## Sheets that contain sulfur, with calculated in-plane Young's modulus and mean nearest-neighbour distance

The table below lists in-plane Young's modulus and mean nearest-neighbour distance for 9 sheets that contain sulfur, calculated with r2SCAN in VASP.

```
crystal,in-plane Young's modulus (N/m),mean nearest-neighbour distance (Å)
SnSeS,68.68,2.6320
SnS2,74.60,2.5721
Al6Te3Se2S,69.67,2.5099
NbS2,93.89,2.4779
Mo2Se3S,115.30,2.4682
WSeS,135.77,2.4489
MoSeS,120.80,2.4452
PtS2,89.42,2.3891
AlS,41.61,2.3125
```

The values of the in-plane Young's modulus and of the mean nearest-neighbour distance appear unrelated in this table. The largest mean nearest-neighbour distance in the table is that of SnSeS, at 2.6320 Å, and the smallest is that of AlS, at 2.3125 Å.